Calculated defect formation energy, gap between filled and empty levels and maximum shift of a host atom for point defects in crystals that contain oxygen

The table below lists defect formation energy, gap between filled and empty levels and maximum shift of a host atom for 10 point defects in crystals that contain oxygen, calculated with r2SCAN in the unnamed code.

| crystal | crystal structure | defect | defect formation energy (eV) | gap between filled and empty levels (eV) | max. shift of a host atom (Å) |
|---|---|---|---|---|---|
| BaSnP2O8 | C2/m | O interstitial, cell of 37 atoms | 2.02 | 4.7 | 1.0 |
| Zn4SiGeO8 | I-4 | O interstitial, cell of 43 atoms | 2.05 | 2.6 | 0.8 |
| NaMgBO3 | C2/c | B vacancy, cell of 35 atoms | 10.56 | 0.8 | 0.5 |
| HfSn3O8 | C222 | Sn vacancy (site 2 of 2), cell of 35 atoms | 12.58 | 0.7 | 0.4 |
| ZnGa2O4 | spinel | Zn vacancy, cell of 27 atoms | 6.94 | 0.2 | 0.1 |
| AlGa2InO6 | Cm | H interstitial, cell of 31 atoms | 1.37 | 0.0 | 0.2 |
| Os3Sn15O14 | Cm | Cu interstitial, cell of 33 atoms | 2.61 | 0.0 | 0.2 |
| SnO2 | P4_2/nmc | F interstitial, cell of 25 atoms | 1.33 | 0.0 | 0.3 |
| Zn2BiSbO6 | R-3 | Zn-on-Sb antisite, cell of 40 atoms | 4.02 | 0.0 | 0.2 |
| LiAlO2 | P4_12_12 | Li vacancy, cell of 31 atoms | 5.71 | 0.0 | 0.1 |

A larger maximum shift of a host atom mostly goes together with a larger gap between filled and empty levels in this table. An exception is found in the F interstitial in SnO2 and the Zn vacancy in ZnGa2O4: the maximum shift of a host atom of the F interstitial in SnO2 is larger (0.3 Å against 0.1 Å), but its gap between filled and empty levels of 0.0 eV is smaller than the 0.2 eV of the Zn vacancy in ZnGa2O4.